The table below lists minimum optical phonon frequency, Debye temperature and mean nearest-neighbour distance for 11 crystals of space group Pmn2_1, all calculated with MACE-MPA-0 in MACE.

| crystal | min. optical phonon at Γ (cm⁻¹) | elastic Debye temperature (K) | mean nearest-neighbour distance (Å) |
|---|---|---|---|
| CdTeO4 | 22 | 232.35 | 1.915 |
| LaLu2AlO6 | 38 | 360.39 | 1.990 |
| PtIrGe2 | 54 | 281.13 | 2.503 |
| TaVO4 | 57 | 448.15 | 1.926 |
| Ti2CoAuGe2 | 67 | 353.78 | 2.509 |
| NiPdGe2 | 78 | 307.95 | 2.442 |
| Zr2Ni2SiGe | 87 | 446.06 | 2.516 |
| Li3SbO4 | 96 | 428.60 | 1.944 |
| NiRuSi2 | 127 | 532.91 | 2.361 |
| NbCo2MoSi2 | 127 | 547.31 | 2.376 |
| FeSeS | 132 | 521.57 | 2.269 |

The highest Debye temperature in the table belongs to NbCo2MoSi2 (547.31 K), the lowest to CdTeO4 (232.35 K). On the whole, the Debye temperature follows the minimum optical phonon frequency: a crystal with a higher minimum optical phonon frequency usually has a higher Debye temperature. The tendency does not hold for NiPdGe2 compared with LaLu2AlO6. Although the minimum optical phonon frequency of NiPdGe2 is higher, at 78 cm⁻¹ against 38 cm⁻¹, its Debye temperature of 307.95 K is lower than the 360.39 K of LaLu2AlO6. Among the crystals that contain silicon, 3 in number, the mean Debye temperature is 508.76 K. For the other crystals it is 366.74 K.